Point defects in crystals that contain indium: calculated outward shift of the neighbours, defect formation energy and maximum shift of a host atom

For 11 point defects in crystals that contain indium, the outward shift of the neighbours, defect formation energy and maximum shift of a host atom were calculated with LDA using VASP 6.6.1, and the values are given below.

| crystal | crystal structure | defect | mean outward shift of neighbours (Å) | defect formation energy (eV) | max. shift of a host atom (Å) |
|---|---|---|---|---|---|
| YScInN3 | P3m1 | Sc-on-In antisite, cell of 24 atoms | -0.046 | -4.3 | 0.1 |
| In2Ge2O7 | Fd-3m | O vacancy (4-fold site), cell of 43 atoms | -0.078 | 4.6 | 0.1 |
| AlGa2In2N5 | R3m | In vacancy (site 2 of 2), cell of 39 atoms | 0.098 | 3.5 | 0.1 |
| In2SbAs3 | P-6m2 | Sb-on-As antisite (next to 3 In and 3 Sb), cell of 24 atoms | 0.102 | 0.1 | 0.1 |
| Ga2InAs3 | Imm2 | Ga-on-In antisite, cell of 30 atoms | -0.134 | -0.2 | 0.1 |
| GaInN2 | P3m1 | In-on-Ga antisite, cell of 36 atoms | 0.156 | 1.0 | 0.2 |
| AlGa2In3N6 | P31m | Ga-on-In antisite, cell of 36 atoms | -0.154 | -1.4 | 0.2 |
| GaInAs2 | P-4m2 | Ga vacancy, cell of 31 atoms | -0.299 | 3.2 | 0.3 |
| Al2Ga3InN6 | Cm | N vacancy (site 5 of 6), cell of 35 atoms | -0.062 | 3.9 | 0.4 |
| Ga3InAs2N2 | Amm2 | N vacancy (next to 4 Ga), cell of 31 atoms | -0.195 | 1.1 | 0.6 |
| AlInSbN | R3m | Al-on-Sb antisite, cell of 28 atoms | -0.163 | 0.4 | 0.6 |

The values show no evident connection between the defect formation energy and the maximum shift of a host atom.

The defect energies are calculated for neutral defects, with atoms exchanged with the pure elements.